Crystals that contain phosphorus: calculated maximum zone-centre phonon frequency without LO shift, formation energy, volume per atom and density

For each of 10 crystals that contain phosphorus, we calculated the maximum zone-centre phonon frequency without LO shift, formation energy, volume per atom and density with PBE+D4, using CP2K.

| crystal | structure | max. phonon at Γ, no LO shift (cm⁻¹) | formation energy (eV/atom) | volume per atom (Å³) | density (g/cm³) |
|---|---|---|---|---|---|
| B4PN3 | Imm2 | 1532.88 | -0.5486 | 10.4 | 2.31 |
| GaBP2 | R3m | 733.29 | -0.1971 | 15.6 | 3.79 |
| AlGaSbP | R3m | 381.76 | -0.2243 | 24.2 | 4.27 |
| AlGa2As2P | I-4m2 | 394.81 | -0.3821 | 22.0 | 4.37 |
| In3SbP2 | P3m1 | 312.32 | -0.1094 | 28.8 | 5.08 |
| AlTlP2 | R3m | 418.79 | -0.1568 | 23.6 | 5.15 |
| In5As4P | R3m | 309.66 | -0.1799 | 28.2 | 5.34 |
| GaTlP2 | R3m | 349.57 | -0.0578 | 23.8 | 5.87 |
| Hg2PCl | P3m1 | 284.73 | -0.1192 | 28.7 | 6.77 |
| Hg2PBr | R3m | 287.76 | -0.1320 | 30.1 | 7.07 |

Sorting the table by volume per atom shows the maximum zone-centre phonon frequency without LO shift mostly decreasing as the volume per atom increases. The rule does not hold for every pair. Although AlGaSbP has the larger volume per atom (24.2 Å³, compared with 23.8 Å³ for GaTlP2), its maximum zone-centre phonon frequency without LO shift of 381.76 cm⁻¹ is higher than the 349.57 cm⁻¹ of GaTlP2. B4PN3 has the highest maximum zone-centre phonon frequency without LO shift in the set, at 1532.88 cm⁻¹, while the lowest maximum zone-centre phonon frequency without LO shift belongs to Hg2PCl, at 284.73 cm⁻¹.